### Crystals of space group P1 and their calculated mean nearest-neighbour distance and lattice parameter b

The table below lists the mean nearest-neighbour distance and lattice parameter b of 7 crystals of space group P1, as calculated with r2SCAN+rVV10 in VASP. The mean atomic mass is taken from the chemical formula and does not depend on the calculations.

| crystal | mean nearest-neighbour distance (Å) | mean atomic mass (u) | b (Å) |
|---|---|---|---|
| Re2Se4Cl5 | 2.25 | 78.7 | 6.445 |
| Ge5Sn3Se8 | 2.59 | 84.4 | 6.004 |
| Sn4SeS3 | 2.63 | 81.2 | 7.507 |
| SnPb2O4 | 2.11 | 85.3 | 5.849 |
| Re2Cl5O4 | 1.96 | 55.8 | 5.926 |
| Sn3Sb6Te7Se5 | 2.93 | 113.1 | 7.344 |
| K8TiPbO8 | 2.26 | 38.7 | 6.498 |

The largest lattice parameter b in this set belongs to Sn4SeS3 (7.507 Å), and the smallest lattice parameter b belongs to SnPb2O4 (5.849 Å). Across the table, crystals with a larger mean nearest-neighbour distance mostly have a larger lattice parameter b as well, although the link is not strict. A counterexample appears with Ge5Sn3Se8 and Re2Se4Cl5: with 2.59 Å against 2.25 Å, Ge5Sn3Se8 has the larger mean nearest-neighbour distance, and still its lattice parameter b is smaller, at 6.004 Å compared with 6.445 Å.